Poisson's ratio and elastic constant C13 for a set of crystals of space group R-3m that contain sulfur

For 8 crystals of space group R-3m that contain sulfur, the table gives Poisson's ratio and elastic constant C13. The values come from PET-OMAD-S calculations run in UPET 0.3.1.

| crystal | Poisson's ratio | C13 (GPa) |
|---|---|---|
| LiPt2S3 | 0.3682 | 26.8 |
| NaLaS2 | 0.3577 | 48.5 |
| CsLaS2 | 0.3038 | 26.0 |
| KLaS2 | 0.2749 | 21.1 |
| RbLaS2 | 0.2670 | 15.9 |
| SiSn3S8 | 0.2366 | 24.9 |
| Ge2SeS3 | 0.2333 | 25.4 |
| Sn2SeS3 | 0.2267 | 17.0 |

Crystals with a higher elastic constant C13 mostly have a higher Poisson's ratio as well. The trend does not hold for Ge2SeS3 and KLaS2. Although the elastic constant C13 of Ge2SeS3 is higher (25.4 GPa versus 21.1 GPa), its Poisson's ratio is lower (0.2333 versus 0.2749). The Poisson's ratio is highest for LiPt2S3 and lowest for Sn2SeS3, at 0.3682 and 0.2267 respectively. The Poisson's ratio changes without a fixed direction along NaLaS2 0.3577, KLaS2 0.2749, RbLaS2 0.2670, CsLaS2 0.3038, in which a single element moves down its group.